**Calculated longitudinal speed of sound, Young's modulus and volume per atom of crystals that contain lead**

The table lists the longitudinal speed of sound, Young's modulus and volume per atom of 11 crystals that contain lead, calculated with PBEsol in SIESTA. Values of mean atomic mass follow from each formula and are not outputs of the calculations.

| crystal | longitudinal speed of sound (km/s) | mean atomic mass (u) | Young's modulus (GPa) | volume per atom (Å³) |
|---|---|---|---|---|
| SnPb2Se3 (P-3m1) | 3.57 | 128 | 79 | 28.4 |
| Si5Pb (P3m1) | 5.35 | 58 | 93 | 23.1 |
| Si2Pb (P3m1) | 4.21 | 88 | 80 | 26.4 |
| Li2TlPb (Heusler) | 2.51 | 106 | 38 | 20.9 |
| Pb4Te3S (Pm-3m) | 3.25 | 155 | 70 | 32.2 |
| BaPb2 (CdI2 type) | 2.65 | 184 | 44 | 36.7 |
| SrPb2 (CdI2 type) | 2.59 | 167 | 39 | 34.1 |
| MgPb (R-3m) | 2.89 | 116 | 41 | 26.1 |
| Pt3Pb (Cu3Au type) | 3.86 | 198 | 160 | 16.9 |
| KPb2 (cubic Laves) | 2.16 | 151 | 18 | 35.1 |
| ZnPb3S4 (Pm-3m) | 3.91 | 102 | 85 | 24.0 |

Crystals with a higher Young's modulus mostly have a higher longitudinal speed of sound as well, though not without exception. Compare Pt3Pb and Si2Pb: the Young's modulus is 160 GPa for Pt3Pb and 80 GPa for Si2Pb, yet the longitudinal speed of sound of Pt3Pb, 3.86 km/s, is lower than that of Si2Pb, 4.21 km/s. The highest longitudinal speed of sound in the table belongs to Si5Pb (5.35 km/s), the lowest to KPb2 (2.16 km/s).